**Fermi velocity, formation energy and mean nearest-neighbour distance of crystals of space group Pmm2**

Let's start with the table. It has 12 crystals of space group Pmm2, and the Fermi velocity, formation energy and mean nearest-neighbour distance for each come from calculations with LDA in VASP.

| crystal | mean Fermi velocity (×10⁵ m/s) | formation energy (eV/atom) | mean nearest-neighbour distance (Å) |
|---|---|---|---|
| La2ScTa | 2.6 | 0.40 | 3.113 |
| La2ScTi | 1.7 | 0.27 | 3.109 |
| In3Au | 12.5 | -0.02 | 3.089 |
| TiAgIrMo | 2.9 | -0.11 | 2.717 |
| AgPtMo2 | 3.9 | 0.06 | 2.697 |
| CuPtMo2 | 3.8 | -0.08 | 2.647 |
| VWGe2 | 3.6 | -0.03 | 2.539 |
| NaTiSeS | 1.5 | -1.04 | 2.425 |
| Mn3Pd | 2.3 | 0.09 | 2.416 |
| Ru2AsS | 3.6 | -0.09 | 2.379 |
| NbMoSiC | 4.0 | -0.14 | 2.283 |
| LiInTeO | 4.7 | -1.07 | 2.253 |

A crystal with a higher formation energy here usually also has a larger mean nearest-neighbour distance, though it isn't a strict rule. Not every crystal fits, though. Mn3Pd has a formation energy of 0.09 eV/atom against -0.11 eV/atom for TiAgIrMo, but its mean nearest-neighbour distance, at 2.416 Å, is smaller than the 2.717 Å of TiAgIrMo. For formation energy, the two ends are La2ScTa at 0.40 eV/atom and LiInTeO at -1.07 eV/atom.